### Calculated maximum shift of a host atom and defect formation energy for aluminium vacancies in crystals that contain boron

The table lists maximum shift of a host atom and defect formation energy for 10 aluminium vacancies in crystals that contain boron, calculated with MACE-MPA-0 in MACE 0.3.16.

| crystal | crystal structure | defect | max. shift of a host atom (Å) | defect formation energy (eV) |
|---|---|---|---|---|
| Al4BAs5 | R3m | Al vacancy (site 4 of 4), cell of 29 atoms | 0.283 | 3.1 |
| Al2B3N5 | R3m | Al vacancy (site 2 of 2), cell of 39 atoms | 0.163 | 5.5 |
| Al2RuB6 | R-3m | Al vacancy, cell of 35 atoms | 0.417 | −0.2 |
| Al6GaBP8 | P-42m | Al vacancy (site 2 of 3), cell of 31 atoms | 0.175 | 3.3 |
| AlBP2 | R3m | Al vacancy, cell of 27 atoms | 0.500 | 1.2 |
| AlBSb2 | R3m | Al vacancy, cell of 27 atoms | 0.458 | 0.3 |
| Al2GaB2As5 | Imm2 | Al vacancy (site 2 of 2), cell of 49 atoms | 0.485 | 1.8 |
| Al2BAs3 | P3m1 | Al vacancy (site 1 of 2), cell of 23 atoms | 0.300 | 2.2 |
| ScAlB2N4 | Pm | Al vacancy, cell of 31 atoms | 0.455 | 3.1 |
| AlBN2 | R3m | Al vacancy, cell of 27 atoms | 0.147 | 5.3 |

The defect formation energy ranges from −0.2 eV for the Al vacancy in Al2RuB6 to 5.5 eV for the Al vacancy in Al2B3N5. A higher defect formation energy tends to go with a smaller maximum shift of a host atom in this set.

The trend breaks for the Al vacancy in Al2GaB2As5 and the Al vacancy in Al2RuB6. Although the defect formation energy of the Al vacancy in Al2GaB2As5 is higher, at 1.8 eV against −0.2 eV, its maximum shift of a host atom of 0.485 Å is larger than the 0.417 Å of the Al vacancy in Al2RuB6. For the remaining entries the mean defect formation energy is 1.7 eV, against 4.6 eV for the 3 that contain nitrogen.

Defect energies are for neutral defects, with atoms exchanged with the pure elements.